Fermi velocity, product of resistivity and mean free path and basal-plane Drude plasma energy for a set of crystals that contain vanadium

So far, 6 crystals that contain vanadium have been calculated with r2SCAN in VASP 6.6.1, and their Fermi velocity, product of resistivity and mean free path and basal-plane Drude plasma energy are listed in the table.

| crystal | mean Fermi velocity (×10⁵ m/s) | resistivity × mean free path (×10⁻¹⁶ Ω m²) | basal-plane Drude plasma energy (eV) |
|---|---|---|---|
| VWCN (R3m) | 4.649 | 9.4 | 6.1 |
| VIrRuGe (P4mm) | 3.933 | 7.7 | 5.9 |
| NbVSi (P3m1) | 4.817 | 11.4 | 5.3 |
| NbVB (P3m1) | 3.563 | 9.6 | 4.9 |
| VWC2 (P-4m2) | 3.838 | 9.4 | 4.9 |
| VWPC (R3m) | 3.673 | 12.8 | 4.5 |

In general, the basal-plane Drude plasma energy is higher where the Fermi velocity is higher, with some exceptions. For NbVSi and VWCN, things go the other way: NbVSi leads in Fermi velocity with 4.817 ×10⁵ m/s against 4.649 ×10⁵ m/s, but its basal-plane Drude plasma energy is lower, at 5.3 eV compared with 6.1 eV.